### Computed electron affinity and band gap for films with (001) faces that contain sulfur

For 8 films with (001) faces that contain sulfur, the electron affinity and band gap were calculated with PBE, using SIESTA 5.4.2, and are collected in the table. The geometries used here were obtained from an earlier relaxation with PBEsol.

```
crystal         crystal structure                   film  electron affinity (eV)  band gap (eV)
Na4SnS4(001)              P-42_1c                 10.4 Å                    3.43           2.21
La2SO6(001)                  C2/c                  4.0 Å                    0.35           4.78
Na2CdSnS4(001)              I-42m                 13.1 Å                    5.34           0.73
BaZrS3(001)                  Pnma                 10.4 Å                    4.75           0.91
ZrS2(001)                  P2_1/c                  6.2 Å                    5.12           1.23
KNa2SbS4(001)               I-42m                  3.9 Å                    3.50           2.45
Zn3W3S4O8(001)                  –  7 Å, S at the surface                    4.89           1.89
SnSO(001)                   P2_13                  5.7 Å                    5.40           0.46
```

The band gap ranges from 0.46 eV for SnSO(001) to 4.78 eV for La2SO6(001). In general, the band gap is smaller where the electron affinity is larger. Not all crystals follow this pattern. For ZrS2(001), the electron affinity is 5.12 eV and thus larger than the 4.75 eV of BaZrS3(001), while the band gap of ZrS2(001) (1.23 eV) is larger than that of BaZrS3(001) (0.91 eV).